Calculated values of surface energy and minimum direct gap are given below for 12 films with (001) faces. All calculations were performed with PBEsol in VASP.

```
crystal         crystal structure    film  surface energy (J/m²)  minimum direct gap (eV)
MgF2(001)                    Pa-3   9.9 Å                    0.9                      5.6
RbLiF2(001)                  C2/c   3.9 Å                    0.4                      5.1
Na2SO4(001)                  Fddd  15.4 Å                    0.3                      4.9
RbCl(001)               rock salt  19.6 Å                    0.1                      4.8
Li2TiF6(001)             P4_2/mnm  13.4 Å                    0.2                      4.7
NaH(001)                rock salt  12.0 Å                    0.2                      4.0
SnF2(001)                P4_12_12  12.4 Å                    0.2                      4.0
NaSbO2(001)                  C2/c   6.6 Å                    0.5                      1.6
Pb4TeSe2S(001)               C2/m  21.3 Å                    0.5                      0.6
MgNb2O5(001)                 Cmcm   9.8 Å                    0.7                      0.5
TaInSe2S2(001)             P2_1/c  12.7 Å                    0.2                      0.5
RhAsTe(001)                 P2_13   6.2 Å                    1.0                      0.3
```

The highest surface energy in the table is found for RhAsTe(001) (1.0 J/m²), the lowest for RbCl(001) (0.1 J/m²). No consistent tendency links the minimum direct gap to the surface energy among the listed crystals.